### Calculated electron affinity, minimum direct gap and ionisation energy of films that contain zirconium

Calculations with GPAW 26.7.0 at the HSE06@PBE level have now been completed for 15 films that contain zirconium, and the table gives their electron affinity, minimum direct gap and ionisation energy. Before these calculations, all structures were relaxed with PBEsol.

| crystal | crystal structure | film | electron affinity (eV) | minimum direct gap (eV) | ionisation energy (eV) |
|---|---|---|---|---|---|
| ZrSiO4(110) | F-43m | 5.8 Å | 3.6 | 3.052 | 6.68 |
| Zr3Hf2O10(001) | – | 8 Å, Hf at the surface | 1.5 | 5.109 | 6.55 |
| ZrSnS4(110) | Imma | 5.1 Å | 4.4 | 2.322 | 6.62 |
| Li2ZrN2(10-11) | P-3m1 | 5.0 Å | 1.1 | 2.402 | 3.40 |
| ZrGeO4(100) | C2/m | 5.6 Å | 2.6 | 5.393 | 7.88 |
| ZrO2(001) | I4_1/amd | 5.3 Å | 1.5 | 5.740 | 7.12 |
| ZrSi3O8(100) | Cmmm | 9.1 Å | 4.2 | 3.915 | 8.10 |
| ZrPtGe(110) | half-Heusler | 10.8 Å | 3.7 | 0.553 | 4.06 |
| ZrSe2(100) | Pca2_1 | 13.3 Å | 2.8 | 1.881 | 4.42 |
| ZrS2(001) | P2_1/c | 15.6 Å | 4.0 | 2.094 | 5.92 |
| ZrHfO4(010) | P2_1/m | 6.9 Å | 1.8 | 6.306 | 8.06 |
| Ba2ZrS4(100) | I4/mmm | 4.9 Å | 2.5 | 2.933 | 5.41 |
| ZrHfS4(010) | P2_1/c | 12.5 Å | 5.0 | 1.937 | 6.95 |
| Zr3Sn2O10(001) | – | 8 Å, Sn at the surface | 4.1 | 3.263 | 7.41 |
| Cs2ZrI6(111) | Fm-3m | 13.3 Å | 3.1 | 3.101 | 6.16 |

As a rule, a larger minimum direct gap goes along with a higher ionisation energy in this table. Against this trend, Ba2ZrS4(100) has a larger minimum direct gap than ZrHfS4(010) (2.933 eV and 1.937 eV), but its ionisation energy of 5.41 eV is lower than the 6.95 eV of ZrHfS4(010).

In the comparison of ZrO2(001) with ZrSi3O8(100), we found a further exception. Here ZrO2(001) has the larger minimum direct gap (5.740 eV versus 3.915 eV for ZrSi3O8(100)), and still its ionisation energy is lower (7.12 eV versus 8.10 eV). On average, the minimum direct gap comes to 4.683 eV for the 7 crystals that contain oxygen, against 2.153 eV for the rest.